## Computed distance to the site's neighbours and maximum gap near the Fermi level across point defects in crystals that contain carbon

For 12 point defects in crystals that contain carbon, the distance to the site's neighbours and maximum gap near the Fermi level were calculated with PBEsol using GPAW. The results are given below.

| crystal | crystal structure | defect | mean distance to neighbours (Å) | max. gap near the Fermi level (eV) |
|---|---|---|---|---|
| C | I4_1/amd | 3.12% B, −1% biaxial strain in the (001) plane | 1.577 | 3.699 |
| SiGe5C6 | P31m | N-doped, cell of 36 atoms | 2.004 | 2.019 |
| SiC | wurtzite | 12.5% Al, −0.5% biaxial strain in the (0001) plane | 1.969 | 1.882 |
| Si4GeC5 | I-4 | In-doped, cell of 40 atoms | 2.150 | 1.425 |
| Si6GeC5 | R3 | P-doped, cell of 48 atoms | 2.202 | 1.387 |
| Al4C3 | R-3m | Zn-doped, cell of 28 atoms | 2.073 | 0.979 |
| TiSiC2 | P6_3mc | In-doped, cell of 32 atoms | 2.165 | 0.958 |
| SiGe5Sn3C9 | P31m | Sb-doped, cell of 36 atoms | 2.109 | 0.717 |
| ZrSiC2 | R3m | As-doped, +3.6% biaxial strain in the (0001) plane, cell of 28 atoms | 2.357 | 0.665 |
| SnC | P3m1 | Sb-doped, cell of 30 atoms | 2.151 | 0.659 |
| In2CS | P3m1 | 12.5% Ti, +1% biaxial strain in the (0001) plane | 2.106 | 0.531 |
| GeC | zinc blende | 12.5% P | 2.255 | 0.277 |

The largest distance to the site's neighbours in the table belongs to As-doped ZrSiC2, at 2.357 Å. The smallest distance to the site's neighbours belongs to C with 3.12% B, at 1.577 Å. Across the table, the distance to the site's neighbours generally falls as the maximum gap near the Fermi level rises. The tendency does not hold for P-doped Si6GeC5 and In2CS with 12.5% Ti. The maximum gap near the Fermi level of P-doped Si6GeC5 is larger, 1.387 eV against 0.531 eV, but its distance to the site's neighbours, 2.202 Å, is larger than that of In2CS with 12.5% Ti, 2.106 Å.